The table lists change in volume per atom and distance to the site's neighbours for 9 point defects in crystals that contain iodine. All values were calculated with PBE in GPAW.

| crystal | crystal structure | defect | change in volume (%) | mean distance to neighbours (Å) |
|---|---|---|---|---|
| K2IBr | P4/mmm | Se-doped, cell of 32 atoms | -0.1 | 3.5760 |
| BaI2 | P-62m | 5.56% Se | -0.5 | 3.2642 |
| TlI | rock salt | Se-doped, cell of 32 atoms | -3.2 | 3.1839 |
| Na3ICl2 | P-3m1 | Te-doped, cell of 24 atoms | -0.9 | 3.1667 |
| ScSnSe2I | I-4m2 | Li-doped, cell of 25 atoms | -3.5 | 2.9932 |
| GaCuI4 | I-4 | Sn-doped, cell of 30 atoms | 3.0 | 2.9367 |
| CsTlICl | P4mm | 12.5% Se | 0.4 | 2.6784 |
| CsPbI3 | I4/mcm | 16.7% S | -8.4 | 2.6364 |
| CuI | zinc blende | Te-doped, cell of 32 atoms | -0.4 | 2.5020 |

- Across these crystals, change in volume per atom does not follow distance to the site's neighbours in any clear way.
- With distance to the site's neighbours values of 2.6784 Å and 2.6364 Å, CsTlICl with 12.5% Se and CsPbI3 with 16.7% S are almost alike. In change in volume per atom they are not: 0.4 % against -8.4 %.
- 3.0 % for Sn-doped GaCuI4 is the largest change in volume per atom listed. The smallest is -8.4 %, for CsPbI3 with 16.7% S.